Calculations with PET-OMAD-S in UPET provided the surface energy and mean nearest-neighbour distance for the 11 films that contain scandium in the following table.

\begin{tabular}{lrrrr}
\hline
crystal & crystal structure & film & surface energy (J/m²) & mean nearest-neighbour distance (Å) \\
\hline
ScSn3(0001) & P6\_3/mmc & 8.4 Å & 0.37 & 3.05 \\
ScRu(110) & CsCl type & 9.0 Å & 2.02 & 2.69 \\
ScHfRu2(110) & P4/mmm & 9.1 Å & 2.27 & 2.68 \\
ScAuSi(11-20) & P-6m2 & 8.4 Å & 1.54 & 2.56 \\
YSc2In2N5(010) & Immm & 4.7 Å & 0.93 & 2.22 \\
Sc3InN4(110) & P4/mmm & 9.1 Å & 1.16 & 2.19 \\
Sc2InN3(001) & Immm & 14.5 Å & 2.72 & 2.17 \\
Y2ScAlN4(11-20) & R3m & 8.2 Å & 2.14 & 2.13 \\
YSc2AlN4(010) & Cm & 7.9 Å & 2.59 & 2.04 \\
ScTaO4(100) & Cmmm & 6.7 Å & 1.50 & 1.89 \\
Sc2Si2O7(110) & C2/m & 10.1 Å & 0.94 & 1.71 \\
\hline
\end{tabular}

The surface energy and the mean nearest-neighbour distance show no clear relation in this table.